For 10 crystals of four elements, the table gives the bulk modulus and mean nearest-neighbour distance obtained from PBEsol calculations in VASP.

| crystal | bulk modulus (GPa) | mean nearest-neighbour distance (Å) |
|---|---|---|
| NaAgH2O2 (P2_12_12) | 25.7 | 1.390 |
| Ca2CdC3N6 (C2/m) | 81.0 | 1.529 |
| HfCdAs2O8 (I-4m2) | 160.0 | 1.793 |
| CsRbMnH6 (F-43m) | 13.6 | 1.968 |
| LuYSc2O6 (R3) | 167.7 | 2.112 |
| NaHfCuN2 (P-4m2) | 75.0 | 2.192 |
| AlCd2AgS4 (I-42m) | 67.1 | 2.361 |
| CdSiAsP (I2_12_12_1) | 74.6 | 2.362 |
| MgZn2SeS2 (Imm2) | 66.8 | 2.373 |
| Ga5InSb3As3 (Cm) | 56.3 | 2.521 |

Between the bulk modulus and the mean nearest-neighbour distance, no clear relation can be seen in these results.